Listed below are the minimum optical phonon frequency and volume per atom of 8 crystals that contain zirconium, as obtained from calculations at the PBE level with the unnamed code.

| crystal | structure | min. optical phonon at Γ (cm⁻¹) | volume per atom (Å³) |
|---|---|---|---|
| Cs2ZrCl6 | Fm-3m | 29.69 | 34.7 |
| LuZrAu4 | C2/m | 67.53 | 19.6 |
| NaLaZr2O6 | Cm | -60.13 | 14.3 |
| Zr3Hf3N8 | Imm2 | 63.44 | 13.6 |
| ZrTiO4 | P2/c | 114.09 | 13.1 |
| ZrHf3O8 | P2/m | 75.63 | 12.9 |
| Zr3Ge3N8 | R-3m | -76.52 | 12.2 |
| Zr3NbO8 | Pmm2 | -57.04 | 11.4 |

The largest volume per atom in the table belongs to Cs2ZrCl6, with 34.7 Å³. At the other end of the range lies Zr3NbO8, with 11.4 Å³. Within this set, the volume per atom offers no reliable guide to the minimum optical phonon frequency.

Volumes calculated with PBE tend to be slightly larger than measured ones, so the densities come out slightly too low. As is customary, the table reports imaginary phonon frequencies as negative values. A structure with one or more of these is not stable in the form given.